For 12 crystals of two elements, the minimum direct gap, elastic constant C33, elastic constant C12 and longitudinal speed of sound given below were calculated with r2SCAN using the unnamed plane-wave code.

<table>
<tr><th>crystal</th><th>structure</th><th>minimum direct gap (eV)</th><th>C33 (GPa)</th><th>C12 (GPa)</th><th>longitudinal speed of sound (km/s)</th></tr>
<tr><td>SiO2</td><td>P4_2/mnm</td><td>6.51</td><td>766.27</td><td>202.77</td><td>11.98</td></tr>
<tr><td>GeO2</td><td>I-42d</td><td>4.81</td><td>53.01</td><td>-7.28</td><td>3.84</td></tr>
<tr><td>SrO2</td><td>I4/mmm</td><td>3.48</td><td>134.35</td><td>68.63</td><td>5.65</td></tr>
<tr><td>BaO</td><td>NiAs type</td><td>2.92</td><td>171.22</td><td>65.60</td><td>4.29</td></tr>
<tr><td>GeO2</td><td>P4_2/mnm</td><td>2.51</td><td>586.30</td><td>185.35</td><td>8.50</td></tr>
<tr><td>Y2S3</td><td>P-3m1</td><td>2.48</td><td>81.68</td><td>66.55</td><td>4.93</td></tr>
<tr><td>Lu2O3</td><td>P-4m2</td><td>1.58</td><td>239.81</td><td>127.60</td><td>4.62</td></tr>
<tr><td>Si13C</td><td>R3</td><td>1.56</td><td>232.30</td><td>54.75</td><td>9.27</td></tr>
<tr><td>ZnO</td><td>P6_3mc</td><td>1.16</td><td>234.35</td><td>133.29</td><td>5.99</td></tr>
<tr><td>SiGe</td><td>P-6m2</td><td>0.82</td><td>203.89</td><td>45.06</td><td>6.55</td></tr>
<tr><td>MoSi2</td><td>P6_222</td><td>0.69</td><td>448.29</td><td>75.69</td><td>8.35</td></tr>
<tr><td>WSn2</td><td>P6_422</td><td>0.54</td><td>271.18</td><td>76.18</td><td>4.56</td></tr>
</table>

The elastic constant C33 broadly follows the elastic constant C12: crystals whose elastic constant C12 is higher mostly have a higher elastic constant C33. Although the elastic constant C12 of SrO2 is higher than that of Si13C (68.63 GPa against 54.75 GPa), its elastic constant C33 is lower (134.35 GPa against 232.30 GPa). SiO2 has the highest elastic constant C12 in the table, at 202.77 GPa, and GeO2 (I-42d) the lowest, at -7.28 GPa.